## Density, formation energy and mean nearest-neighbour distance for a set of crystals of space group P3m1

The table below lists density, formation energy and mean nearest-neighbour distance for 10 crystals of space group P3m1. All values were calculated at the PBE level with VASP. PBE generally overestimates volumes slightly, which makes the densities slightly too low.

| crystal | density (g/cm³) | formation energy (eV/atom) | mean nearest-neighbour distance (Å) |
|---|---|---|---|
| NaAgBr2 | 4.614 | −1.012 | 2.96 |
| In2PdSn | 7.892 | −0.154 | 2.93 |
| Li3Ag5 | 6.675 | −0.085 | 2.81 |
| TiWSi | 8.923 | 0.040 | 2.58 |
| Al2GaBAs4 | 4.252 | −0.165 | 2.34 |
| HgSnAsN | 7.239 | 0.495 | 2.30 |
| TiV4CN4 | 5.896 | −0.978 | 2.07 |
| Al8P3N5 | 2.828 | −0.824 | 2.02 |
| HfSn3O8 | 3.079 | −1.762 | 1.93 |
| Al3GaAs2N6 | 4.121 | −0.389 | 1.93 |

The formation energy ranges from −1.762 eV/atom for HfSn3O8 to 0.495 eV/atom for HgSnAsN. The density and the formation energy broadly rise together: a higher density usually comes with a higher formation energy. NaAgBr2 and Al8P3N5 do not follow this tendency. NaAgBr2 has the higher density (4.614 g/cm³ against 2.828 g/cm³), but its formation energy (−1.012 eV/atom) is lower than that of Al8P3N5 (−0.824 eV/atom). The mean formation energy is −0.020 eV/atom over the 3 crystals that contain arsenic and −0.682 eV/atom over all other entries.